Listed here are 12 crystals that contain tin together with their volume per atom, density of states near the Fermi level, density and formation energy, each obtained from a PBEsol calculation in the unnamed plane-wave code.

| crystal | structure | volume per atom (Å³) | DOS within 0.2 eV of the Fermi level (states/eV per atom) | density (g/cm³) | formation energy (eV/atom) |
|---|---|---|---|---|---|
| Si2Sn | P6/mmm | 19.52 | 0.549 | 4.959 | 0.35 |
| SiSnPb8 | Cm | 38.05 | 0.240 | 7.874 | 0.33 |
| GeSnPb3 | Cm | 36.09 | 0.232 | 7.480 | 0.27 |
| Si2Ge3Sn | P3m1 | 23.55 | 0.062 | 4.615 | 0.07 |
| Zn3InAg3Sn | Pm | 18.27 | 0.338 | 8.558 | 0.03 |
| CuAg2Sn | P2_1/m | 16.78 | 0.249 | 9.846 | 0.00 |
| TaSn2 | I4/mcm | 21.80 | 0.577 | 10.624 | -0.06 |
| Ag5AuSn2 | Pm | 18.21 | 0.264 | 11.098 | -0.07 |
| Mn2GaCo4Sn | R-3m | 12.02 | 0.445 | 9.226 | -0.16 |
| Ti2ZnSn | Pmmm | 16.70 | 0.764 | 6.954 | -0.30 |
| LaPtSn | half-Heusler | 26.05 | 1.846 | 9.618 | -0.92 |
| VSnO2 | R-3m | 13.32 | 0.966 | 6.285 | -1.69 |

Crystals with a higher formation energy tend to have a lower density of states near the Fermi level, though the trend is not strict. Compare Si2Sn with CuAg2Sn. The former has the higher formation energy, 0.35 eV/atom against 0.00 eV/atom, but its density of states near the Fermi level is higher, 0.549 states/eV per atom against 0.249 states/eV per atom.

A similar exception holds for SiSnPb8 compared with Si2Ge3Sn: with 0.33 eV/atom against 0.07 eV/atom, SiSnPb8 has the higher formation energy, but its density of states near the Fermi level is higher, at 0.240 states/eV per atom as opposed to 0.062 states/eV per atom for Si2Ge3Sn. A mean formation energy of 0.25 eV/atom is found for the 3 crystals that contain silicon, compared with -0.32 eV/atom for all other entries.